## Results for crystals of three elements: density, volume per atom and net spin moment per atom

I ran r2SCAN calculations in the unnamed plane-wave code for 15 crystals of three elements, and the table gives the resulting density, volume per atom and net spin moment per atom. The mean atomic mass was derived from the formula rather than from the runs.

| crystal | structure | density (g/cm³) | volume per atom (Å³) | net moment per atom (μB) | mean atomic mass (u) |
|---|---|---|---|---|---|
| Gd2SbO2 | I4/mmm | 7.7 | 20.25 | 2.8 | 93.7 |
| SmClO | P4/nmm | 6.3 | 17.78 | 1.7 | 67.3 |
| FeNi2Pt | P4/mmm | 12.5 | 12.26 | 1.3 | 92.1 |
| GdTaO4 | P2/c | 8.8 | 12.63 | 1.2 | 67.0 |
| Fe4SiGe3 | R3 | 7.9 | 12.33 | 0.8 | 58.7 |
| HoOs2Sn2 | I4/mmm | 12.1 | 21.54 | 0.8 | 156.6 |
| GdAl7Au3 | R-3c | 7.9 | 17.94 | 0.6 | 85.2 |
| TbYAl8 | Imm2 | 4.1 | 18.80 | 0.6 | 46.4 |
| Sr3EuSi8 | R32 | 3.8 | 23.04 | 0.6 | 53.3 |
| CaRuO3 | Pnma | 5.5 | 11.33 | 0.4 | 37.8 |
| Cr2FeO4 | spinel | 5.1 | 10.39 | 0.3 | 32.0 |
| NbVO4 | Pmma | 3.3 | 17.63 | 0.3 | 34.6 |
| CdMoF6 | R-3 | 4.5 | 14.75 | 0.2 | 40.3 |
| CoNiGe2 | P4/mmm | 8.8 | 12.41 | 0.2 | 65.7 |
| Ti3VO8 | Immm | 4.4 | 10.25 | 0.1 | 26.9 |

There was a general tendency for a higher mean atomic mass to go with a larger net spin moment per atom. One exception was HoOs2Sn2: its mean atomic mass was higher than that of SmClO (156.6 u against 67.3 u), yet its net spin moment per atom was smaller (0.8 μB against 1.7 μB). The net spin moment per atom ranged from 0.1 μB for Ti3VO8 up to 2.8 μB for Gd2SbO2.